PBEsol calculations performed in VASP provide the density and mean nearest-neighbour distance of the 14 crystals of space group P6_3/mmc that contain sulfur collected here. The mean atomic mass is not a result of the calculations but follows directly from the chemical formula.

```
crystal,density (g/cm³),mean nearest-neighbour distance (Å),mean atomic mass (u)
Cs3AuS,4.3,3.3821,125.6
TlBiS2,7.6,2.9029,119.4
PbSbS2,6.2,2.7412,98.3
Hf9W4S,14.6,2.7018,169.6
BaNbS3,4.8,2.6565,65.3
TlAuS2,9.4,2.6547,116.4
AlTlS2,6.1,2.6100,73.9
NaNbS2,4.3,2.5591,45.0
TaSnS2,7.4,2.5414,90.9
NaLiS2,2.0,2.4232,23.5
LiAlS2,2.1,2.2909,24.5
Nb2SN,7.3,2.2745,58.0
Ga2CS,5.9,2.2719,45.9
CoS,5.3,2.0977,45.5
```

Cs3AuS and CoS mark the two ends of the mean nearest-neighbour distance range, at 3.3821 Å and 2.0977 Å respectively. A higher mean atomic mass is, for most entries, accompanied by a larger mean nearest-neighbour distance. One exception concerns Nb2SN and NaNbS2. The mean atomic mass is higher for Nb2SN (58.0 u) than for NaNbS2 (45.0 u), whereas the mean nearest-neighbour distance is smaller for Nb2SN (2.2745 Å) than for NaNbS2 (2.5591 Å).